For 15 crystals that contain aluminium, we calculated the density, bulk modulus and formation energy with PBEsol, using the unnamed plane-wave code, and the results are collected in the table below. No calculation is needed for the mean atomic mass, which follows from the formula of each crystal.

```
crystal	density (g/cm³)	bulk modulus (GPa)	formation energy (eV/atom)	mean atomic mass (u)
Ti2AlO5 (Cmcm)	3.9	189.9	-3.0583	25
Ti2Al9Ni2Cu2 (P3m1)	4.2	113.4	-0.2831	39
LaAl2N3 (P-3m1)	5.9	171.8	-0.9679	39
Al4SbAsP2 (Cm)	3.3	72.9	-0.3919	46
Al2GaIn2P5 (R3m)	3.8	77.1	-0.3682	51
TaAl5 (P-3m1)	5.3	99.6	-0.0154	53
AlCoCu2 (P4mm)	7.7	172.7	-0.1522	53
Al5Co4Pt (P4/mmm)	7.9	196.2	-0.6785	57
TiAlNiAg (P4mm)	7.0	136.1	-0.3107	60
Zr3AlN (Cmcm)	6.1	143.5	-1.0721	63
AlGaIn4As4P2 (P1)	5.0	64.2	-0.2619	76
AlIn4As3P2 (I-4m2)	5.0	63.1	-0.2397	77
TaAlCu (Imma)	10.6	183.7	-0.2797	90
AlGa7Pt4 (P-43m)	10.4	136.0	-0.6233	108
TiAlPt2 (P4mm)	12.5	179.6	-0.8438	116
```

Among these crystals, TiAlPt2 has the highest density at 12.5 g/cm³, while Al4SbAsP2 has the lowest at 3.3 g/cm³. Crystals with a higher density tend to have a higher mean atomic mass as well. Compare AlCoCu2 with AlIn4As3P2. The density is higher for AlCoCu2 (7.7 g/cm³ against 5.0 g/cm³), but the mean atomic mass of AlCoCu2 is lower (53 u against 77 u). Although the atoms of AlIn4As3P2 are heavier, it is the less dense of the two, because they take up more room, with a volume per atom of 25.9 Å³ against 11.5 Å³ for AlCoCu2. The comparison of Al5Co4Pt with AlGaIn4As4P2 departs from the tendency as well, since Al5Co4Pt has the higher density, 7.9 g/cm³ compared with 5.0 g/cm³, while its mean atomic mass is lower, at 57 u against 76 u. The lower density of AlGaIn4As4P2 compared with Al5Co4Pt, despite its heavier atoms, follows from its volume per atom of 25.3 Å³, which exceeds the 11.9 Å³ of Al5Co4Pt. The mean density is 10.3 g/cm³ among the 3 crystals that contain platinum and 5.7 g/cm³ among the rest.